In MACE, with MACE-MPA-0, the maximum zone-centre phonon frequency without LO shift, minimum optical phonon frequency and volume per atom were calculated for 8 crystals of space group R3m that contain selenium, and the table reports the results.

```json
[
  {"crystal": "MgZnSe2", "max. phonon at Γ, no LO shift (cm⁻¹)": 277.0, "min. optical phonon at Γ (cm⁻¹)": 52.5, "volume per atom (Å³)": 25.47},
  {"crystal": "MgCdSe2", "max. phonon at Γ, no LO shift (cm⁻¹)": 266.2, "min. optical phonon at Γ (cm⁻¹)": 45.1, "volume per atom (Å³)": 28.66},
  {"crystal": "KNbSe3", "max. phonon at Γ, no LO shift (cm⁻¹)": 216.9, "min. optical phonon at Γ (cm⁻¹)": 33.5, "volume per atom (Å³)": 28.22},
  {"crystal": "NaSbTeSe", "max. phonon at Γ, no LO shift (cm⁻¹)": 176.8, "min. optical phonon at Γ (cm⁻¹)": 68.1, "volume per atom (Å³)": 29.56},
  {"crystal": "LiBSe2", "max. phonon at Γ, no LO shift (cm⁻¹)": 663.9, "min. optical phonon at Γ (cm⁻¹)": 73.8, "volume per atom (Å³)": 18.68},
  {"crystal": "MgMnSe2", "max. phonon at Γ, no LO shift (cm⁻¹)": 258.6, "min. optical phonon at Γ (cm⁻¹)": 46.9, "volume per atom (Å³)": 26.77},
  {"crystal": "CdHgTeSe", "max. phonon at Γ, no LO shift (cm⁻¹)": 141.1, "min. optical phonon at Γ (cm⁻¹)": 29.4, "volume per atom (Å³)": 33.59},
  {"crystal": "MgHgSe2", "max. phonon at Γ, no LO shift (cm⁻¹)": 261.6, "min. optical phonon at Γ (cm⁻¹)": 36.8, "volume per atom (Å³)": 29.05}
]
```

The maximum zone-centre phonon frequency without LO shift and the volume per atom tend to move in opposite directions: crystals with a higher maximum zone-centre phonon frequency without LO shift mostly show a smaller volume per atom. The tendency does not hold for MgCdSe2 and MgMnSe2. Of the two, MgCdSe2 has the higher maximum zone-centre phonon frequency without LO shift (266.2 cm⁻¹ against 258.6 cm⁻¹), while its volume per atom is larger: 28.66 Å³ against 26.77 Å³. Along the series MgZnSe2 25.47 Å³, MgCdSe2 28.66 Å³, MgHgSe2 29.05 Å³, where one element moves down its group, the volume per atom rises at each step. The volume per atom ranges from 18.68 Å³ for LiBSe2 to 33.59 Å³ for CdHgTeSe.